In this section I turn to 10 crystals that contain aluminium. Their band gaps, as listed below, come from calculations with WC that I carried out in PySCF. Before these calculations, I relaxed the structures with a different method, PBEsol. Unlike the other columns, the mean atomic mass requires no calculation of the kind described here, since it is fixed by the formula.

| crystal | structure | mean atomic mass (u) | band gap (eV) |
|---|---|---|---|
| TaAlSn2O6 | P4/mmm | 54.13 | 1.0 |
| InAlSb2 | P-4m2 | 96.33 | 0.5 |
| AlRh | CsCl type | 64.95 | 0.0 |
| AlGaBiSb | P3m1 | 106.86 | 0.0 |
| Al2B2PN3 | P3m1 | 18.57 | 0.8 |
| AlN | rock salt | 20.49 | 4.4 |
| LaAlO3 | R-3c | 42.78 | 3.9 |
| AlInP2 | R3m | 50.94 | 1.3 |
| AlInP2 | P-4m2 | 50.94 | 1.5 |
| ScAl3N4 | P-43m | 22.74 | 3.2 |

I find that mean atomic mass and band gap tend to move in opposite directions: where the mean atomic mass is higher, the band gap is usually smaller. Consider LaAlO3 and Al2B2PN3. The mean atomic mass is 42.78 u for LaAlO3 and 18.57 u for Al2B2PN3, so LaAlO3 has the higher mean atomic mass. Its band gap, however, is larger: 3.9 eV, as against 0.8 eV. Averaged over the 3 crystals that contain nitrogen, the band gap is 2.8 eV. For the remaining crystals the mean is 1.2 eV. Some of these crystals exist only on paper, and calculations of this kind cannot settle whether all of them can be made.